# Computed density and band gap of selected crystals of space group P-43m

Using PBEsol in VASP, I worked out the density and band gap for 7 crystals of space group P-43m, and these calculated values make up the table below.

```
crystal      density (g/cm³)  band gap (eV)
Cs4BrN                   2.6            0.0
Zn4GeBr4                 4.6            0.0
B3SbN4                   5.2            0.0
Mg4Cu4SnSb3              5.9            0.0
Al4Sb3N                  4.4            0.0
Ga4Sb3N                  5.9            0.0
In4Sb3N                  6.1            0.0
```

In this table there is no clear relationship between the band gap and the density. Looking at the density, the two ends of the range are In4Sb3N at 6.1 g/cm³ and Cs4BrN at 2.6 g/cm³. The series Al4Sb3N 4.4 g/cm³, Ga4Sb3N 5.9 g/cm³, In4Sb3N 6.1 g/cm³ replaces one element by the next one down the same group, and the density increases every time.